### Maximum atomic spin moment, distance to the site's neighbours and change in volume per atom of point defects in crystals that contain iron

The table lists the maximum atomic spin moment, distance to the site's neighbours and change in volume per atom of 10 point defects in crystals that contain iron, calculated with PBE in VASP 6.6.1.

| crystal | crystal structure | defect | max. spin moment of an atom (μB) | mean distance to neighbours (Å) | change in volume (%) |
|---|---|---|---|---|---|
| MnFeNi2 | P4/mmm | 25% Cu | 3.3 | 2.584 | 0.92 |
| FeNiPt2 | P4/mmm | 12.5% Cu | 3.2 | 2.707 | -0.23 |
| FeNi | P4mm | 12.5% Al | 2.7 | 2.543 | 0.73 |
| Fe3O4 | Fd-3m | Ga-doped, cell of 28 atoms | 3.9 | 1.898 | -0.05 |
| Fe4Co3Ni | P4/mmm | 16.7% Cu | 2.8 | 2.486 | 0.48 |
| FeCo2Sn3 | Pmma | 16.7% Ge | 1.6 | 2.542 | -3.45 |
| FeCo | CsCl type | 6.25% Ru | 2.8 | 2.514 | 1.10 |
| Fe3CoB4 | Pm | 6.25% P | 1.4 | 1.982 | 2.25 |
| FePCl | Pmn2_1 | 25% S | 0.6 | 2.308 | -5.02 |
| NaFeO2 | C2/m | Ag-doped, cell of 32 atoms | 3.8 | 2.451 | 1.16 |

Of all the entries, Fe3CoB4 with 6.25% P has the largest change in volume per atom, at 2.25 %. The smallest change in volume per atom, -5.02 %, is found for FePCl with 25% S. In this table the maximum atomic spin moment and the change in volume per atom show no clear relation.